**Computed effective electron mass and minimum direct gap for crystals that contain phosphorus**

Calculated values, LDA in PySCF 2.15.1: effective electron mass and minimum direct gap for 7 crystals that contain phosphorus, one row per crystal. The crystal structures had been relaxed with PBEsol before these calculations. The mean atomic mass is fixed by the formula, so it is not part of the calculated results.

```
crystal          electron mass (mₑ)  mean atomic mass (u)  minimum direct gap (eV)
Al2AsP (R3m)                   0.33                    40                    2.082
B2SbP (P-4m2)                  0.31                    44                    0.738
Ga2AsP (P-4m2)                 0.06                    61                    0.873
Al4AsP3 (P-4m2)                0.31                    34                    1.437
AlIn4P5 (R3m)                  0.06                    64                    0.738
Al2AsP (P-4m2)                 0.34                    40                    1.433
Al4As3P (Pmm2)                 0.30                    45                    1.376
```

The effective electron mass and the mean atomic mass tend to move in opposite directions in this table, although a few rows break the pattern. One exception is Al2AsP (R3m): its effective electron mass is larger than that of Al4AsP3 (0.33 mₑ against 0.31 mₑ), yet its mean atomic mass is higher (40 u against 34 u).